This table contains 19 crystals of space group Pm-3n. Their density and volume per atom were not taken from experiment but calculated with PBE in VASP 6.6.1.

| crystal | density (g/cm³) | volume per atom (Å³) |
|---|---|---|
| BeH3 | 1.1 | 4.41 |
| LiCl | 1.4 | 25.90 |
| NaF | 1.7 | 20.95 |
| Mg | 1.7 | 23.38 |
| GaP | 3.2 | 26.02 |
| P3C | 3.4 | 12.86 |
| GaAs | 4.0 | 29.76 |
| GaN | 4.8 | 14.42 |
| VAs3 | 6.8 | 16.84 |
| MoH3 | 7.0 | 5.88 |
| Y3W | 7.2 | 26.11 |
| Ni3O | 7.4 | 10.74 |
| ZnCu3 | 8.3 | 12.84 |
| BiH3 | 8.8 | 10.00 |
| Mo | 9.9 | 16.05 |
| Pb | 10.5 | 32.90 |
| Tl | 10.6 | 31.91 |
| Hf | 13.2 | 22.50 |
| Au | 17.6 | 18.60 |

At the upper end of the range of density lies Au with 17.6 g/cm³. At the lower end lies BeH3 with 1.1 g/cm³. In this table, the volume per atom does not follow the density in any clear way. Density is obtained as the mean atomic mass divided by the volume per atom. With the mass in u and the volume in Å³, the quotient is multiplied by 1.6605 to give g/cm³.